**Crystals of space group Pm that contain germanium: computed density of states near the Fermi level and formation energy**

For 8 crystals of space group Pm that contain germanium, the density of states near the Fermi level and formation energy given here come from r2SCAN calculations run in GPAW 26.7.0. The mean atomic mass needs no calculation of the crystal and is derived from the formula alone.

```json
[
  {"crystal": "Ni2Mo2SiGe3", "DOS within 0.2 eV of the Fermi level (states/eV per atom)": 0.575, "mean atomic mass (u)": 69.41, "formation energy (eV/atom)": -0.1031},
  {"crystal": "Ni2Pt2SiGe3", "DOS within 0.2 eV of the Fermi level (states/eV per atom)": 0.337, "mean atomic mass (u)": 94.19, "formation energy (eV/atom)": -0.4319},
  {"crystal": "CoNi3Si2Ge2", "DOS within 0.2 eV of the Fermi level (states/eV per atom)": 0.284, "mean atomic mass (u)": 54.56, "formation energy (eV/atom)": -0.3420},
  {"crystal": "CoNi3Si3Ge", "DOS within 0.2 eV of the Fermi level (states/eV per atom)": 0.276, "mean atomic mass (u)": 48.99, "formation energy (eV/atom)": -0.3930},
  {"crystal": "CoPt3Si3Ge", "DOS within 0.2 eV of the Fermi level (states/eV per atom)": 0.273, "mean atomic mass (u)": 100.13, "formation energy (eV/atom)": -0.5610},
  {"crystal": "CoPd3Si3Ge", "DOS within 0.2 eV of the Fermi level (states/eV per atom)": 0.271, "mean atomic mass (u)": 66.88, "formation energy (eV/atom)": -0.4322},
  {"crystal": "Pd4Si3Ge", "DOS within 0.2 eV of the Fermi level (states/eV per atom)": 0.240, "mean atomic mass (u)": 72.82, "formation energy (eV/atom)": -0.4762},
  {"crystal": "Pt2Ir2Si3Ge", "DOS within 0.2 eV of the Fermi level (states/eV per atom)": 0.137, "mean atomic mass (u)": 116.44, "formation energy (eV/atom)": -0.6849}
]
```

Among these crystals, the highest density of states near the Fermi level belongs to Ni2Mo2SiGe3 and the lowest density of states near the Fermi level to Pt2Ir2Si3Ge. In general, the density of states near the Fermi level is higher where the formation energy is higher. CoNi3Si2Ge2 and Ni2Pt2SiGe3 go against this tendency: CoNi3Si2Ge2 has the higher formation energy (-0.3420 eV/atom against -0.4319 eV/atom), yet its density of states near the Fermi level is lower (0.284 states/eV per atom against 0.337 states/eV per atom). Going down the group in CoNi3Si3Ge 0.276 states/eV per atom, CoPd3Si3Ge 0.271 states/eV per atom, CoPt3Si3Ge 0.273 states/eV per atom, the density of states near the Fermi level changes direction along the way. Averaged over the 4 crystals that contain nickel, the density of states near the Fermi level is 0.368 states/eV per atom, compared with 0.230 states/eV per atom for the rest.